Table of volume per atom, bulk modulus and Young's modulus for crystals of space group Amm2

For 6 crystals of space group Amm2, the table gives volume per atom, bulk modulus and Young's modulus as calculated with PET-OMAD-S in UPET. The mean atomic mass needs no calculation beyond the formula.

```
crystal,volume per atom (Å³),mean atomic mass (u),bulk modulus (GPa),Young's modulus (GPa)
TaVWN3,9.8,76.3,331,482.07
Zr3Ru2WSi3,15.8,82.7,185,250.49
TiNbGe4,16.0,71.9,123,163.64
Ta2AsP,16.3,116.9,182,266.83
Ca2GaIn,27.1,66.2,34,55.63
Mg4Te2SeS,28.5,57.9,41,34.31
```

Of all entries, TaVWN3 has the highest Young's modulus (482.07 GPa) and Mg4Te2SeS the lowest (34.31 GPa). As a rule, where the Young's modulus is higher, the bulk modulus is higher too. Ta2AsP and Zr3Ru2WSi3 run against this: Ta2AsP has the higher Young's modulus (266.83 GPa against 250.49 GPa), yet its bulk modulus is lower (182 GPa against 185 GPa).

Whether each of these crystals can actually be made is not shown by such calculations, and some are known only on paper.